For this report I calculated the formation energy and band gap on the k-point mesh of 6 crystals that contain oxygen with PBE+U, using VASP, and the results are collected in the table. A gap below 0.1 eV counts as zero.

| crystal | structure | formation energy (eV/atom) | gap on the k-point mesh (eV) |
|---|---|---|---|
| SrMn4Ni3O12 | Im-3 | −1.75 | 0.00 |
| Li4MnTe3O12 | P2 | −1.84 | 0.71 |
| Y2Fe2O5 | Pbam | −2.69 | 2.04 |
| BaHfFe2O6 | R-3c | −2.70 | 2.91 |
| CrAl7Bi4O18 | P2 | −2.77 | 2.50 |
| SrLaCrO4 | P2_12_12_1 | −3.08 | 2.21 |

Of all the crystals in the table, SrMn4Ni3O12 has the highest formation energy (−1.75 eV/atom) and SrLaCrO4 the lowest (−3.08 eV/atom). There is a rough trend in the table. The crystals with a higher formation energy usually have a smaller band gap on the k-point mesh. For BaHfFe2O6 and SrLaCrO4, the relation is reversed. The formation energy of BaHfFe2O6 is higher (−2.70 eV/atom against −3.08 eV/atom), but its band gap on the k-point mesh is larger (2.91 eV against 2.21 eV).